Using VASP 6.6.1 with LDA, we computed the volume per atom, density of states near the Fermi level and formation energy of 20 crystals that contain ruthenium. The table gives the values. LDA typically underestimates volumes slightly, so its densities are slightly high.

```
crystal	structure	volume per atom (Å³)	DOS within 0.2 eV of the Fermi level (states/eV per atom)	formation energy (eV/atom)
Ir3Ru7	P-6m2	13.362	0.8	-0.0003
PdPtRuSi3	P4mm	13.316	0.4	-0.4048
RuS2	rutile	16.644	0.4	-0.4753
ScRuGe	P-62m	15.428	0.3	-0.8447
Al3NiRhRu	P4mm	12.475	0.3	-0.8398
Sr2RuSnO6	P4/mmm	12.337	0.4	-2.3570
Fe7Ru	Im-3m	10.893	1.2	0.0935
TiPdRuSi6	P3m1	15.253	0.5	-0.3513
RuWSi4	C2/m	12.998	0.3	-0.3633
NiCuRu2	P3m1	12.107	1.0	0.1318
CuRu7	P4/mmm	13.233	1.7	0.5407
CuRu	P4/mmm	12.274	1.3	0.4039
LaCd2Ru2B	P4/mmm	17.573	0.6	-0.1326
Ba2TaRuO6	P4/mmm	12.919	0.4	-2.8385
TaCoRhRu	Pmmm	13.186	0.9	-0.3559
FeRu	Cmmm	12.275	1.4	0.3479
Al6CuRu	P-6m2	14.864	0.4	-0.2642
RuSe2	CdI2 type	18.343	1.2	-0.1800
Ir3RuSi3Ge	R3	13.277	0.5	-0.4905
PdIrRuSi6	P3m1	15.118	0.4	-0.4183
```

At the top of the range for formation energy was CuRu7 with 0.5407 eV/atom. At the bottom was Ba2TaRuO6 with −2.8385 eV/atom. Crystals with a higher formation energy mostly had a higher density of states near the Fermi level as well, though not in every case.

The trend did not hold for RuWSi4 and Sr2RuSnO6: RuWSi4 had the higher formation energy (−0.3633 eV/atom, against −2.3570 eV/atom for Sr2RuSnO6), but its density of states near the Fermi level, 0.3 states/eV per atom, was lower than that of Sr2RuSnO6, 0.4 states/eV per atom. The mean formation energy was 0.2030 eV/atom among the 4 crystals that contain copper and −0.6007 eV/atom among the rest.